### Density of states near the Fermi level and substitution energy for a set of zinc-doped crystals

The table below gives the density of states near the Fermi level and substitution energy of 9 zinc-doped crystals, calculated with PBEsol in GPAW.

\begin{tabular}{lrrrr}
\hline
crystal & crystal structure & defect & DOS within 0.4 eV of the Fermi level (states/eV per atom) & substitution energy (eV) \\
\hline
CaGe2 & P6\_3mc & Zn-doped, cell of 24 atoms & 0.137 & 0.502 \\
Ga3Sn & Cm & Zn-doped, cell of 32 atoms & 0.289 & 0.039 \\
Li3MgAl4 & P-4m2 & Zn-doped, cell of 32 atoms & 0.325 & 0.268 \\
Mg5Pb & P-62m & Zn-doped, cell of 36 atoms & 0.420 & 0.175 \\
TiTaAl4 & Amm2 & Zn-doped, cell of 36 atoms & 0.428 & 0.178 \\
Li11Mg & P-6m2 & Zn-doped, cell of 48 atoms & 0.440 & -0.108 \\
CaHgBi & half-Heusler & Zn-doped, cell of 24 atoms & 0.539 & 0.240 \\
Fe9Co7 & Pm-3m & Zn-doped, cell of 32 atoms & 0.710 & 0.380 \\
TaNbCo4 & F-43m & Zn-doped, cell of 24 atoms & 1.390 & 0.216 \\
\hline
\end{tabular}

The density of states near the Fermi level does not follow the substitution energy in any clear way here. At 1.390 states/eV per atom, the density of states near the Fermi level of Zn-doped TaNbCo4 is the highest in the table. That of Zn-doped CaGe2, at 0.137 states/eV per atom, is the lowest.

For clarity, the defects carry no charge, and the energies assume that atoms are exchanged with the pure elements.